Listed here are 6 crystals of space group Fmmm that contain sulfur together with their formation energy, lattice parameter b, lattice parameter c and volume per atom. The calculations used SevenNet-0 as implemented in SevenNet 0.13.0.

| crystal | formation energy (eV/atom) | b (Å) | c (Å) | volume per atom (Å³) |
|---|---|---|---|---|
| Rb2Ni3S4 | −0.7402 | 9.89 | 14.164 | 23.3 |
| Rb2Pt3S4 | −0.7339 | 10.67 | 13.640 | 27.0 |
| Rb2Co3S4 | −0.6101 | 9.69 | 13.890 | 21.2 |
| Rb2Cu3S4 | −0.4871 | 10.03 | 14.175 | 24.0 |
| GaInTeS | −0.2668 | 10.91 | 11.786 | 28.2 |
| GaTlTeS | −0.0256 | 10.56 | 11.745 | 28.3 |

- The formation energy is highest for GaTlTeS and lowest for Rb2Ni3S4, at −0.0256 eV/atom and −0.7402 eV/atom respectively.
- On the whole, formation energy follows volume per atom: where the volume per atom is larger, the formation energy tends to be higher.
- Rb2Ni3S4 and Rb2Co3S4 go against this: Rb2Ni3S4 has the larger volume per atom of the two (23.3 Å³ against 21.2 Å³), yet its formation energy is lower, −0.7402 eV/atom against −0.6101 eV/atom.